### Table of net spin moments per atom for crystals of space group R-3m

We calculated the net spin moments per atom of 8 crystals of space group R-3m with RPBE in SIESTA. The table collects the results. All crystal structures were relaxed beforehand with PBEsol. Unlike the other columns, the mean atomic mass follows directly from the formula.

| crystal | net moment per atom (μB) | mean atomic mass (u) |
|---|---|---|
| Co3PtSnS2 | 0.41 | 79 |
| Co2Ni2Cu | 0.90 | 60 |
| Co3Pd2 | 1.19 | 78 |
| FeCo | 2.08 | 57 |
| Li4TaCo3O8 | 0.62 | 32 |
| Co3PtSiS2 | 0.39 | 66 |
| Co2PtRh | 1.14 | 104 |
| Co3PtGeS2 | 0.41 | 73 |

The net spin moment per atom ranges from 0.39 μB for Co3PtSiS2 to 2.08 μB for FeCo. For these crystals, net spin moment per atom and mean atomic mass are not clearly related. For the 3 crystals that contain sulfur, the mean net spin moment per atom is 0.40 μB, compared with 1.19 μB for the rest.